### The shear modulus, density and elastic constant C11 of crystals of space group R-3m from calculation

The table lists the shear modulus, density and elastic constant C11 of 10 crystals of space group R-3m, calculated with SevenNet-l3i5 in SevenNet.

| crystal | shear modulus (GPa) | density (g/cm³) | C11 (GPa) |
|---|---|---|---|
| ZrNbO4 | 68.6 | 6.21 | 330.10 |
| Nb3N2 | 66.5 | 8.02 | 281.02 |
| Mg4Cd3O7 | 65.0 | 5.73 | 228.62 |
| Ni3Au | 54.5 | 11.77 | 266.84 |
| Al2Co3Cu3 | 40.0 | 7.42 | 299.71 |
| ScAgO2 | 32.7 | 5.40 | 184.94 |
| YAgO2 | 28.6 | 5.56 | 154.99 |
| LaAgO2 | 23.8 | 5.84 | 136.10 |
| CdPbSe2 | 20.9 | 7.44 | 83.03 |
| NiRuGe4 | 7.5 | 7.69 | 144.03 |

Crystals with a higher shear modulus tend to have a higher elastic constant C11 as well. One departure from this trend concerns Mg4Cd3O7 and Al2Co3Cu3. Although the shear modulus of Mg4Cd3O7 is higher (65.0 GPa versus 40.0 GPa), its elastic constant C11 is lower (228.62 GPa versus 299.71 GPa).